### Computed estimated Vickers hardness, mean nearest-neighbour distance and elastic constant C33 for a set of crystals that contain indium

Calculated values (PBEsol, VASP) of the estimated Vickers hardness, mean nearest-neighbour distance and elastic constant C33 for 6 crystals that contain indium follow.

```
crystal       structure  estimated Vickers hardness (GPa)  mean nearest-neighbour distance (Å)  C33 (GPa)
AlGaIn2N4          P3m1                             10.84                                1.993      314.7
In2BP3            I-4m2                              6.06                                2.302      155.1
Ga3In3AsP5         P3m1                              5.83                                2.418      144.4
Ga2In3As3P2         R3m                              5.08                                2.479      127.0
Ga4In2Sb3As3       P3m1                              4.48                                2.540      108.3
Ga4In3Sb7           R3m                              3.66                                2.694       90.8
```

The largest mean nearest-neighbour distance in the table belongs to Ga4In3Sb7 (2.694 Å), the smallest to AlGaIn2N4 (1.993 Å). The two orders, by mean nearest-neighbour distance and by elastic constant C33, are exact reverses of each other.